Net spin moments per atom of crystals that contain iron

For 10 crystals that contain iron, the net spin moments per atom were calculated with PBE, using VASP. The results are given in the following table. Values of the mean atomic mass were taken from the chemical formula and did not come from the calculations.

| crystal | structure | net moment per atom (μB) | mean atomic mass (u) |
|---|---|---|---|
| CaFe2Te4 | I4_1/amd | 0.00 | 94.6 |
| Fe5Ru7B3 | P2/m | 0.00 | 67.9 |
| Nb4FeP | P4/mcc | 0.00 | 76.4 |
| FeSn2 | I4/mcm | 0.00 | 97.8 |
| FeCo3Se8 | R-3 | 0.22 | 72.0 |
| Zr4Fe3Mo5 | C2/m | 0.33 | 84.3 |
| MgFe2B2 | I4/mmm | 0.46 | 31.5 |
| La2Zn3Fe2Bi | Cmcm | 0.48 | 99.3 |
| Cr3Fe2B | P4_132 | 0.54 | 46.4 |
| FeAuPd6 | P4/mmm | 0.61 | 111.4 |

The mean atomic mass was almost equal for FeSn2 (97.8 u) and La2Zn3Fe2Bi (99.3 u), whereas the net spin moment per atom was 0.00 μB for the former and 0.48 μB for the latter. Ordering the crystals by mean atomic mass did not bring their net spin moment per atom into any evident pattern.